A table of mean nearest-neighbour distance and formation energy for crystals that contain tantalum

We begin with a table of 8 crystals that contain tantalum and their mean nearest-neighbour distance and formation energy. The values come from calculations with SevenNet-l3i5, carried out in SevenNet 0.13.0. The column with the mean atomic mass is not calculated. Its values follow from the formula of each crystal.

| crystal | structure | mean nearest-neighbour distance (Å) | formation energy (eV/atom) | mean atomic mass (u) |
|---|---|---|---|---|
| Ta3Mn3Sb2 | Pmm2 | 2.62 | 0.04 | 118.90 |
| Ta2Co9Mo | R3m | 2.48 | −0.21 | 82.35 |
| Na2SrTa2Te7 | I4/mmm | 2.88 | −0.47 | 115.72 |
| Ta3Co3Si2Ge | P-6 | 2.45 | −0.54 | 94.27 |
| Ta3SbO10 | Pmm2 | 1.95 | −2.43 | 58.90 |
| KTaO3 | R-3 | 2.10 | −2.66 | 53.61 |
| LaScTaNbO8 | P1 | 1.98 | −3.07 | 48.81 |
| YTaO4 | P2_1 | 2.05 | −3.17 | 55.64 |

The formation energy ranges from −3.17 eV/atom for YTaO4 to 0.04 eV/atom for Ta3Mn3Sb2. Crystals with a higher mean atomic mass tend to have a higher formation energy as well. We should not read too much into this tendency. For Na2SrTa2Te7 the mean atomic mass is 115.72 u and for Ta2Co9Mo it is 82.35 u, so Na2SrTa2Te7 has the higher mean atomic mass. Its formation energy, however, is lower, at −0.47 eV/atom against −0.21 eV/atom. The mean formation energy is −2.83 eV/atom for the 4 crystals that contain oxygen, and −0.29 eV/atom for those that do not.

Not every crystal in this list has necessarily been made, and calculations like these cannot show whether it can be. Some exist only on paper.